Computed surface energy, minimum direct gap, ionisation energy and electron affinity across films that contain platinum

The table lists the surface energy, minimum direct gap, ionisation energy and electron affinity of 7 films that contain platinum, calculated with PBE in SIESTA.

| crystal | crystal structure | film | surface energy (J/m²) | minimum direct gap (eV) | ionisation energy (eV) | electron affinity (eV) |
|---|---|---|---|---|---|---|
| PtTe2(10-10) | CdI2 type | 3.5 Å | 0.313 | 1.1 | 4.894 | 4.450 |
| PtTeS(11-20) | P3m1 | 3.8 Å | 0.447 | 0.8 | 4.716 | 4.043 |
| Na2PtO2(010) | Immm | 4.6 Å | 0.745 | 0.4 | 2.288 | 1.947 |
| PtSiS(001) | P2_13 | 5.8 Å | 0.403 | 1.2 | 5.577 | 4.616 |
| Y2Pt2BiSb(11-20) | R3m | 4.7 Å | 1.073 | 0.3 | 3.253 | 2.961 |
| ZnPtAs2(11-20) | R3m | 4.1 Å | 0.332 | 0.9 | 4.741 | 4.110 |
| Pt3Te4Se2(010) | Cm | 4.0 Å | 0.472 | 0.8 | 4.992 | 4.215 |

Of all the entries, PtSiS(001) has the largest minimum direct gap, at 1.2 eV. The smallest minimum direct gap, 0.3 eV, is found for Y2Pt2BiSb(11-20). On the whole, the minimum direct gap rises with the electron affinity. For Y2Pt2BiSb(11-20) and Na2PtO2(010) the order is different: Y2Pt2BiSb(11-20) has the larger electron affinity (2.961 eV versus 1.947 eV), while its minimum direct gap (0.3 eV) is smaller than that of Na2PtO2(010) (0.4 eV).